The table below gives the formation energy and shear modulus of 21 crystals that contain sodium, calculated with PET-OMat-S in UPET 0.3.1.

```
crystal        structure  formation energy (eV/atom)  shear modulus (GPa)
NaGe2          CdI2 type                     −0.0419                   12
Na5Sb5P6H2            Cm                     −0.0746                   12
NaBi2        cubic Laves                     −0.1460                    5
KNa2N9              C2/m                     −0.2144                    8
Na4Cr4As3P          Pmm2                     −0.2732                   28
K3Na3Cu6As4           Cm                     −0.2814                   11
Na5Cd2As3         I4/mmm                     −0.3385                   18
NaLi3Ge8N12           Cm                     −0.3470                   83
Na3P            P6_3/mmc                     −0.3506                   14
Na3Bi              Fm-3m                     −0.3518                    8
NaAuSe            P4/nmm                     −0.4524                    9
NaSbTe2             R-3m                     −0.4590                   15
NaScZn4As4          P2/m                     −0.4731                   34
Na2BiSbTe4          C2/m                     −0.4989                   15
Na2TaNbP4           C2/m                     −0.5023                   23
NaAsSe2             R-3m                     −0.5083                   24
NaAgSe            P4/nmm                     −0.6229                   17
NaBiSe2            Fd-3m                     −0.7276                   21
NaGaSe2            I-42d                     −0.8597                   10
Na2BeSnS4            I-4                     −0.8964                   15
NaAuCl2           P4/mmm                     −0.9596                    5
```

Knowing the shear modulus of a crystal here tells you little about its formation energy.

It is worth remembering that these calculations do not settle whether the crystals can be made. Several of them may exist only on paper.